# Crystals of three elements: calculated density, band gap and minimum optical phonon frequency

We calculated the density, band gap and minimum optical phonon frequency for 10 crystals of three elements and collected the results in the table below. The method was r2SCAN, and the program was the unnamed code.

| crystal | structure | density (g/cm³) | band gap (eV) | min. optical phonon at Γ (cm⁻¹) |
|---|---|---|---|---|
| Ta4NbC5 | P-6m2 | 12.6 | 0.0 | 41 |
| LaIrGe3 | I4mm | 9.1 | 0.0 | 93 |
| Nb3VC2 | P3m1 | 7.3 | 0.0 | 85 |
| SrCd3O4 | Pm-3m | 7.2 | 0.2 | 98 |
| LuNbO4 | C2/m | 6.2 | 3.8 | 37 |
| ZrTi3N2 | Amm2 | 5.5 | 0.0 | 75 |
| HfSi5Ge6 | C2 | 4.6 | 0.6 | 62 |
| YClO | P4/nmm | 4.6 | 5.6 | 99 |
| ScAlO3 | R-3c | 4.2 | 4.5 | -203 |
| Mg2SeS | P3m1 | 2.7 | 3.5 | 76 |

Looking down the minimum optical phonon frequency column, we found the largest value for YClO (99 cm⁻¹) and the smallest for ScAlO3 (-203 cm⁻¹). We looked for a trend between the minimum optical phonon frequency and the density and did not find one in this table.

As a reminder for beginners, the negative entries in the phonon table were not real negative frequencies. They marked imaginary frequencies, and these told us that the structure was unstable in this form.